This table gives the minimum direct gaps of 12 crystals that contain oxygen as calculated with PBE+D3(BJ) in GPAW. The structures used here had been relaxed beforehand with a different method, PBEsol. Unlike the other columns, the mean atomic mass needs no calculation. It is fixed by the chemical formula.

```
crystal             minimum direct gap (eV)  mean atomic mass (u)
Li2BeSiO4 (C222_1)                    5.840                    14
SiO2 (P1)                             6.456                    20
AlPO4 (P2_1)                          5.602                    20
Si2GeO6 (C222)                        4.739                    25
GeO2 (P3_121)                         3.491                    35
Ga4SiSnO10 (Amm2)                     2.709                    37
Zn2GeO4 (I-42d)                       2.052                    38
NaSr2IO6 (Fm-3m)                      2.660                    42
SrBiSbO6 (P312)                       1.987                    57
MgPbO2 (P4/nmm)                       1.834                    66
RbAgO (I4/mmm)                        1.578                    70
Sn2PbO3 (P2_1/m)                      1.581                    82
```

As a rule, where the minimum direct gap is larger, the mean atomic mass is lower. The minimum direct gap of SiO2 is larger than that of Li2BeSiO4, 6.456 eV compared with 5.840 eV, and still its mean atomic mass is higher: 20 u for SiO2, 14 u for Li2BeSiO4. Splitting the table into the 4 crystals that contain silicon and the rest gives mean minimum direct gap values of 4.936 eV and 2.598 eV.